**Data set of crystals of space group Cmc2_1: volume per atom, formation energy, band gap and density**

The table below gives volume per atom, formation energy, band gap and density for 9 crystals of space group Cmc2_1, calculated with AM05 using SIESTA 5.4.2.

```
crystal	volume per atom (Å³)	formation energy (eV/atom)	band gap (eV)	density (g/cm³)
MgHg2O3	15.125	-1.24	0.00	8.66
ZnCd2Te3	32.728	-0.32	0.95	5.69
MgZn2O3	11.954	-1.94	1.74	4.70
Na2NiO2	11.886	-1.19	0.60	3.82
MgTi2O5	11.451	-3.12	2.81	3.63
Na2GeO3	14.283	-1.76	2.96	3.23
Ti2SN2	17.728	-1.39	1.31	2.92
Ti2N2O	16.328	-1.98	2.11	2.84
Na2SiO3	13.089	-2.35	4.00	2.58
```

Of the crystals listed, ZnCd2Te3 has the highest formation energy (-0.32 eV/atom) and MgTi2O5 the lowest (-3.12 eV/atom). The band gap and the formation energy mostly move in opposite directions: a larger band gap usually comes with a lower formation energy. ZnCd2Te3 and MgHg2O3 go against this tendency. ZnCd2Te3 has the larger band gap of the two (0.95 eV against 0.00 eV), yet its formation energy (-0.32 eV/atom) is higher than that of MgHg2O3 (-1.24 eV/atom). The 3 crystals that contain titanium have a mean formation energy of -2.16 eV/atom. The others have a mean of -1.47 eV/atom.